The table below lists the volume per atom and maximum atomic spin moment of 10 crystals of space group P-6m2, all calculated with PBE+D3(BJ) in VASP 6.6.1.

```
crystal    volume per atom (Å³)  max. spin moment of an atom (μB)
RuWO4                     11.65                             0.525
NbFeS4                    17.11                             1.501
HfVS4                     18.94                             0.826
VSbSe4                    22.28                             0.972
VSbAs2Cl2                 22.76                             0.727
VBiSe4                    22.98                             1.019
NbVTe4                    24.76                             0.889
VGaTe4                    24.93                             0.767
VAlTe4                    25.14                             0.931
VInTe4                    26.87                             1.418
```

The volume per atom does not follow the maximum atomic spin moment in any recognisable way in this set. Consider VAlTe4 0.931 μB, VGaTe4 0.767 μB, VInTe4 1.418 μB. Only one element changes, down a group, and the maximum atomic spin moment goes up at some steps and down at others. Of the crystals in the table, NbFeS4 has the largest maximum atomic spin moment, 1.501 μB, and RuWO4 has the smallest, 0.525 μB.